A table of crystals of two elements with minimum direct gaps

We ran WC in GPAW on 10 crystals of two elements. What came out is the minimum direct gaps you see in the table. We didn't relax the structures in this step. They'd been relaxed with PBE+D3(BJ) before. One column doesn't come from the calculations: the mean atomic mass. You get that from the formula.

```
crystal  structure  minimum direct gap (eV)  mean atomic mass (u)
HfSe2    CdI2 type                     1.32                112.14
AuBr      I4_1/amd                     1.60                138.44
MoSe2     P6_3/mmc                     1.44                 84.63
HfS2     CdI2 type                     1.71                 80.87
PbF4        I4/mmm                     2.17                 56.64
CdCl2         R-3m                     3.52                 61.10
SnF4        I4/mmm                     3.36                 38.94
MoS2           R3m                     1.77                 53.36
GeF4        I4/mmm                     4.06                 29.72
TiF4        I4/mmm                     3.02                 24.77
```

Put the mean atomic mass next to the minimum direct gap. Mostly, when one goes up, the other goes down. Here's an exception. The mean atomic mass of CdCl2, 61.10 u, is higher than the 53.36 u of MoS2. Even so, the minimum direct gap of CdCl2 is larger: 3.52 eV, where MoS2 has 1.77 eV. In the series GeF4 4.06 eV, SnF4 3.36 eV, PbF4 2.17 eV, only one element changes, going down the group. And the minimum direct gap drops every step of the way. There are 4 crystals here that contain fluorine. On average their minimum direct gap is 3.15 eV, against 1.89 eV for the remaining ones. For the minimum direct gap, the two ends are GeF4 at 4.06 eV and HfSe2 at 1.32 eV.